## Calculated density and volume per atom of crystals of three elements

For 12 crystals of three elements, the density and volume per atom were computed with r2SCAN in GPAW, and the results appear in the table.

| crystal | structure | density (g/cm³) | volume per atom (Å³) |
|---|---|---|---|
| KAuTe | P6_3/mmc | 6.4 | 31.4 |
| Ca2Au2Pb | P4/mbm | 9.0 | 25.1 |
| Si3Ge3Sn2 | Pm | 4.6 | 24.6 |
| GeSn2S3 | P-3m1 | 4.9 | 22.7 |
| PdPtSe4 | Pca2_1 | 8.5 | 20.0 |
| SrZnSi3 | I4mm | 4.1 | 19.3 |
| Al3BP4 | P-43m | 2.5 | 18.2 |
| KClF4 | I4/mcm | 2.5 | 16.6 |
| TiTa2Ru3 | P4/mmm | 12.9 | 15.3 |
| ZrHf5N6 | P-6m2 | 12.6 | 11.7 |
| WSiC2 | Pmc2_1 | 8.8 | 11.1 |
| AlInO3 | R32 | 6.0 | 10.6 |

The densities did not follow the volumes per atom in any evident way. A crystal's density is its mean atomic mass over its volume per atom. In practice, with u and Å³ as units, the quotient was multiplied by 1.6605 to express it in g/cm³.